Volume per atom and band gap on the k-point mesh of crystals of space group P-31c

I ran PBE+U calculations in VASP 6.6.1 for 10 crystals of space group P-31c. The table gives their volume per atom and band gap on the k-point mesh. A gap below 0.1 eV counts as zero.

```
crystal   volume per atom (Å³)  gap on the k-point mesh (eV)
CrAgPbF6                 16.46                          2.60
SrVCuF6                  15.40                          0.13
VCdAuF6                  15.00                          0.71
VCdAgF6                  14.76                          1.87
CdCoAgF6                 14.25                          0.00
SmCrTeO6                 13.18                          2.70
CdNiCuF6                 13.07                          0.00
AlTlNiF6                 13.04                          3.93
LaCrSeO6                 12.92                          2.10
YCoWO6                   12.13                          2.47
```

The volume per atom of CrAgPbF6 is the largest here, 16.46 Å³. The volume per atom of YCoWO6 is the smallest, 12.13 Å³. Knowing the band gap on the k-point mesh of a crystal here tells you little about its volume per atom. The 7 crystals that contain fluorine have a mean volume per atom of 14.57 Å³. The others average 12.74 Å³.